We consider here 7 magnesium vacancies, whose outward shift of the neighbours and maximum shift of a host atom were computed with MACE-MPA-0 in MACE and are listed in the table that follows.

```
crystal	crystal structure	defect	mean outward shift of neighbours (Å)	max. shift of a host atom (Å)
MgF2	P4_2/mnm	Mg vacancy, cell of 23 atoms	0.14	0.164
YMgAg	P-62m	Mg vacancy, cell of 26 atoms	-0.01	0.114
Mg	R-3m	Mg vacancy (site 1 of 2), cell of 26 atoms	-0.02	0.024
LiMgBi	half-Heusler	Mg vacancy, cell of 23 atoms	-0.12	0.116
Mg2PCl	P3m1	Mg vacancy (4-fold site), cell of 35 atoms	0.11	0.164
Mg2ZnHgO4	Amm2	Mg vacancy, cell of 31 atoms	0.29	0.686
MgZn2SeS2	P3m1	Mg vacancy, cell of 23 atoms	-0.07	0.099
```

Taken as a whole, the table shows the outward shift of the neighbours increasing with the maximum shift of a host atom, albeit not in every case. The tendency does not hold for the Mg vacancy in LiMgBi and the Mg vacancy in Mg. Although the maximum shift of a host atom of the Mg vacancy in LiMgBi is larger (0.116 Å as against 0.024 Å), its outward shift of the neighbours of -0.12 Å is smaller than the -0.02 Å of the Mg vacancy in Mg. At 0.686 Å, the maximum shift of a host atom of the Mg vacancy in Mg2ZnHgO4 is the largest in the table, whereas that of the Mg vacancy in Mg, at 0.024 Å, is the smallest.